# Results: longitudinal speed of sound, bulk modulus and transverse speed of sound of crystals that contain indium

All 14 crystals that contain indium in the table were calculated in MACE with MACE-MPA-0, and the longitudinal speed of sound, bulk modulus and transverse speed of sound given are the resulting values.

| crystal | longitudinal speed of sound (km/s) | bulk modulus (GPa) | transverse speed of sound (km/s) |
|---|---|---|---|
| AlGa2InO6 (R3) | 6.984 | 183.60 | 3.7 |
| YAlIn2N4 (I4/mmm) | 6.704 | 174.55 | 3.8 |
| YScInN3 (Imm2) | 7.131 | 171.75 | 4.1 |
| InCuSi2O6 (R3) | 6.920 | 165.45 | 3.6 |
| Al3GaIn2N6 (Cm) | 7.314 | 160.71 | 4.1 |
| ScInSi2O7 (C2) | 7.630 | 150.15 | 4.0 |
| AlInCu2O5 (P6_3/mmc) | 5.788 | 147.37 | 2.3 |
| Zn2InPN4 (I-4) | 6.476 | 143.70 | 3.6 |
| YInSi2O7 (C2) | 7.019 | 136.15 | 3.7 |
| Mg2In2O5 (P6_3/mmc) | 6.013 | 122.37 | 2.9 |
| InCu6Sn (P-6m2) | 4.138 | 105.63 | 2.0 |
| Ga3InP4 (Cm) | 5.560 | 76.92 | 3.0 |
| InBP2 (R3m) | 4.882 | 71.64 | 2.3 |
| InNiSn2 (P-6m2) | 3.267 | 55.92 | 1.5 |

Broadly speaking, crystals whose transverse speed of sound is higher mostly have a higher longitudinal speed of sound too. Comparing YAlIn2N4 and AlGa2InO6 shows an exception. The transverse speed of sound is higher for YAlIn2N4 (3.8 km/s) than for AlGa2InO6 (3.7 km/s). The longitudinal speed of sound, however, is lower for YAlIn2N4 (6.704 km/s) than for AlGa2InO6 (6.984 km/s). The longitudinal speed of sound ranges from 3.267 km/s for InNiSn2 up to 7.630 km/s for ScInSi2O7.